## Vanadium-doped crystals, distance to the site's neighbours and change in volume per atom

Below are 7 vanadium-doped crystals with their distance to the site's neighbours and change in volume per atom. I computed every value in UPET 0.3.1 at the PET-OMat-S level.

```
crystal    crystal structure                     defect  mean distance to neighbours (Å)  change in volume (%)
ZnS                   P6_3mc  V-doped, cell of 48 atoms                            2.366                   0.2
In                       hcp  V-doped, cell of 36 atoms                            3.247                  -1.6
ZrHfTi2O8                 Cm  V-doped, cell of 36 atoms                            1.977                  -0.1
SrTiO3                  Amm2  V-doped, cell of 30 atoms                            1.962                  -1.0
NbAu2                 P6/mmm  V-doped, cell of 27 atoms                            2.979                  -0.6
TiMoCN                  P3m1  V-doped, cell of 36 atoms                            2.158                  -0.5
SrWO4                 I4_1/a  V-doped, cell of 24 atoms                            1.755                  -1.1
```

I could not find a clear link between the distance to the site's neighbours and the change in volume per atom in these data. Of all the crystals here, V-doped In has the largest distance to the site's neighbours (3.247 Å) and V-doped SrWO4 the smallest distance to the site's neighbours (1.755 Å). With distance to the site's neighbours values of 1.977 Å and 1.962 Å, V-doped ZrHfTi2O8 and V-doped SrTiO3 are almost alike in this respect. Their change in volume per atom values, -0.1 % and -1.0 %, are not.